**Calculated densities of states near the Fermi level of crystals of space group P-3m1**

Listed are 8 crystals of space group P-3m1 together with their densities of states near the Fermi level. The values were calculated in VASP with rVV10. The structural parameters on which these values rest were obtained in an earlier relaxation with PBEsol. The mean atomic mass in the table is not a result of the calculations but follows directly from the chemical formula.

| crystal | DOS within 0.2 eV of the Fermi level (states/eV per atom) | mean atomic mass (u) |
|---|---|---|
| TiCo | 1.37 | 53 |
| Al6CoCu2 | 0.39 | 39 |
| NbW2 | 0.43 | 154 |
| AlCo | 0.86 | 43 |
| Al6NiCu2 | 0.33 | 39 |
| CoGe | 0.85 | 66 |
| Al6Cu2Ru | 0.38 | 43 |
| Al6Cu2Pt | 0.30 | 54 |

At the upper end of the density of states near the Fermi level values stands TiCo, with 1.37 states/eV per atom. At the lower end stands Al6Cu2Pt, with 0.30 states/eV per atom. The values of the density of states near the Fermi level and of the mean atomic mass appear largely unrelated in the present selection. Of the crystals listed, 4 contain copper. Their density of states near the Fermi level averages 0.35 states/eV per atom, while the remaining crystals average 0.88 states/eV per atom.